Arsenic-doped crystals, calculated maximum gap near the Fermi level, distance to the site's neighbours and change in volume per atom

This entry records maximum gap near the Fermi level, distance to the site's neighbours and change in volume per atom for 12 arsenic-doped crystals. None of the values are measured: each comes from a PBE+D3(BJ) calculation in VASP 6.6.1.

| crystal | crystal structure | defect | max. gap near the Fermi level (eV) | mean distance to neighbours (Å) | change in volume (%) |
|---|---|---|---|---|---|
| MoS2 | P6_3/mmc | As-doped, cell of 24 atoms | 0.51 | 2.53 | −0.42 |
| WMo2Se6 | Cm | As-doped, cell of 27 atoms | 0.65 | 2.55 | −1.25 |
| W3MoSe4S4 | P-6m2 | As-doped, cell of 36 atoms | 0.63 | 2.54 | −0.52 |
| GaIn3Se2S2 | R3m | As-doped, cell of 32 atoms | 0.30 | 2.62 | −0.80 |
| Al2SeS | P-6m2 | As-doped, cell of 32 atoms | 0.83 | 2.41 | −0.69 |
| WMoS4 | R3m | As-doped, +1% biaxial strain in the (0001) plane, cell of 24 atoms | 0.28 | 2.54 | −1.62 |
| GaInSeS | R3m | As-doped, cell of 28 atoms | 0.56 | 2.44 | −0.83 |
| Ga3P3H2 | R3m | As-doped, cell of 32 atoms | 1.42 | 1.52 | 0.97 |
| WMoSe3S | P3m1 | As-doped, −2% biaxial strain in the (0001) plane, cell of 24 atoms | 0.61 | 2.55 | −1.30 |
| BiSbSe2I2 | Pmn2_1 | As-doped, cell of 24 atoms | 1.06 | 2.77 | −0.35 |
| WTeS | P-3m1 | As-doped, −2.25% biaxial strain in the (0001) plane, cell of 24 atoms | 0.24 | 2.57 | −1.52 |
| W3MoTe2Se6 | P3m1 | As-doped, cell of 48 atoms | 0.61 | 2.56 | −0.94 |

Where the maximum gap near the Fermi level is larger, the change in volume per atom is mostly larger as well, though not in every case. Compare As-doped WMo2Se6 and As-doped MoS2. Although As-doped WMo2Se6 has the larger maximum gap near the Fermi level (0.65 eV, with 0.51 eV for As-doped MoS2), its change in volume per atom is smaller, at −1.25 % against −0.42 %. As-doped WMoSe3S and As-doped GaIn3Se2S2 are a further exception: As-doped WMoSe3S has the larger maximum gap near the Fermi level (0.61 eV against 0.30 eV), yet its change in volume per atom is smaller, at −1.30 % against −0.80 %. The 8 crystals that contain sulfur have a mean maximum gap near the Fermi level of 0.49 eV, against 0.94 eV for the others. The maximum gap near the Fermi level is largest for As-doped Ga3P3H2 (1.42 eV) and smallest for As-doped WTeS (0.24 eV).